## Table of transverse speed of sound, elastic constant C33 and formation energy for crystals that contain carbon

The table below lists the transverse speed of sound, elastic constant C33 and formation energy of 12 crystals that contain carbon, all calculated with MACE-MPA-0 in MACE.

| crystal | structure | transverse speed of sound (km/s) | C33 (GPa) | formation energy (eV/atom) |
|---|---|---|---|---|
| Ge2Sn5C3 | R3m | 1.39 | 85.37 | 0.52 |
| Ga2CO | P-6m2 | 3.08 | 210.11 | -0.32 |
| Nb3CS2 | P-3m1 | 3.16 | 257.86 | -0.67 |
| Hf6AlSiC4 | P-6m2 | 3.36 | 339.90 | -0.87 |
| VMnC2 | P-6m2 | 3.94 | 537.78 | -0.06 |
| NbCrC2 | P-6m2 | 3.99 | 533.45 | 0.00 |
| TiNbAlC | P-6m2 | 4.20 | 258.23 | -0.66 |
| ZrNbCN | P4/mmm | 4.40 | 484.50 | -1.14 |
| ZrTaC2 | P4/mmm | 4.63 | 650.67 | -0.78 |
| CrMoC2 | P-3m1 | 5.09 | 739.94 | 0.04 |
| GeSiC2 | P3m1 | 5.25 | 451.72 | 0.08 |
| Si5CN8 | R-3m | 6.62 | 671.97 | -0.37 |

Si5CN8 has the highest transverse speed of sound here, 6.62 km/s, while Ge2Sn5C3 has the lowest transverse speed of sound, 1.39 km/s. As a rule of thumb for this table, the transverse speed of sound is higher in crystals whose elastic constant C33 is higher. The tendency does not hold everywhere. Compare VMnC2 and GeSiC2: the elastic constant C33 is 537.78 GPa for VMnC2 and 451.72 GPa for GeSiC2, while the transverse speed of sound is 3.94 km/s for VMnC2 and 5.25 km/s for GeSiC2, so the transverse speed of sound of VMnC2 is lower.

Not every crystal in this set is necessarily one that can be made. Calculations like these do not settle that question, and some of the entries exist only on paper.